# Calculated outward shift of the neighbours and maximum shift of a host atom for point defects in crystals that contain gallium

Below are outward shift of the neighbours and maximum shift of a host atom of 7 point defects in crystals that contain gallium. All values come from PET-OMat-S+D3(BJ) calculations run in UPET.

```
crystal     crystal structure                                                                               defect  mean outward shift of neighbours (Å)  max. shift of a host atom (Å)
Ga4SeS3                  P3m1  S vacancy (site 2 of 3), −2.4% biaxial strain in the (0001) plane, cell of 31 atoms                                 -0.23                          0.236
Sc6GaIn2N9              P-31m                                            N vacancy (site 1 of 3), cell of 35 atoms                                  0.03                          0.228
AlGaInAs3                  Cm                                    In-on-As antisite (site 3 of 6), cell of 24 atoms                                  0.13                          0.214
AlGa5As6                   R3                                    As-on-Ga antisite (site 1 of 3), cell of 24 atoms                                  0.13                          0.142
Ga6TeSe5                   Cm                                    Te-on-Se antisite (site 5 of 5), cell of 36 atoms                                  0.07                          0.085
GaP               zinc blende                                                   P-on-Ga antisite, cell of 32 atoms                                 -0.07                          0.073
Al2GaInN4              P222_1                                    Ga-on-Al antisite (site 2 of 2), cell of 32 atoms                                  0.05                          0.054
```

The maximum shift of a host atom ranges from 0.054 Å for the Ga-on-Al antisite in Al2GaInN4 to 0.236 Å for the S vacancy in Ga4SeS3. In this set, the outward shift of the neighbours does not follow the maximum shift of a host atom in any clear way.